# Table of substitution energy and distance to the site's neighbours for point defects in crystals that contain hafnium

We calculated the substitution energy and distance to the site's neighbours of 11 point defects in crystals that contain hafnium. The method was r2SCAN, and the program was VASP 6.6.1. The results are in the table.

```
crystal   crystal structure                             defect  substitution energy (eV)  mean distance to neighbours (Å)
HfTi2N3              I4/mmm          O-doped, cell of 30 atoms                    -1.428                            2.272
Hf2TiC3               P-3m1         Zr-doped, cell of 24 atoms                    -0.026                            2.295
Hf2NbCN2               P3m1         Zr-doped, cell of 24 atoms                     0.079                            2.275
Hf2Si3C5                R3m          V-doped, cell of 30 atoms                     0.564                            1.965
SrHfB2C2              P-3m1          P-doped, cell of 24 atoms                     0.788                            1.911
Hf5Si3             P6_3/mcm         Sb-doped, cell of 32 atoms                     0.939                            2.961
ZrHfTaS6                  –  As-doped, sheet, cell of 27 atoms                     2.048                            2.620
MgHfB4                 Pmmm         Cd-doped, cell of 24 atoms                     2.542                            2.568
Hf2CN                  P2/m          H-doped, cell of 24 atoms                     3.395                            2.340
HfGeO4               I4_1/a          N-doped, cell of 24 atoms                     4.824                            1.821
Hf3SnO8                Immm         Al-doped, cell of 24 atoms                     5.178                            1.965
```

Al-doped Hf3SnO8 had the highest substitution energy in the table, 5.178 eV. O-doped HfTi2N3 had the lowest, -1.428 eV. No clear pattern connected substitution energy with distance to the site's neighbours among these crystals.

The defects were neutral. Their energies were taken for atoms exchanged with the pure elements.